The table lists 11 crystals of space group R-3m with their volume per atom and Poisson's ratio, all calculated with PBEsol in VASP.

```
crystal,volume per atom (Å³),Poisson's ratio
Hf2VB6,9.1,0.1590
LiSbSe2,22.4,0.2463
LiBiTe2,28.5,0.2485
Y3InN4,13.8,0.2499
LiBiSe2,23.4,0.2519
Sc2Ni3S2,14.5,0.2992
BaGeF6,13.7,0.3056
GaCuO2,10.9,0.3361
Sr2BIN2,22.8,0.3435
Ni2SeS,13.6,0.3617
KClF2,17.4,0.3623
```

In this table the Poisson's ratio and the volume per atom show no clear relation. No crystal here has a Poisson's ratio above that of KClF2, which is 0.3623, and none has one below that of Hf2VB6, which is 0.1590. A similar Poisson's ratio does not mean a similar volume per atom: LiSbSe2 and Y3InN4 have Poisson's ratios of 0.2463 and 0.2499 but volumes per atom of 22.4 Å³ and 13.8 Å³.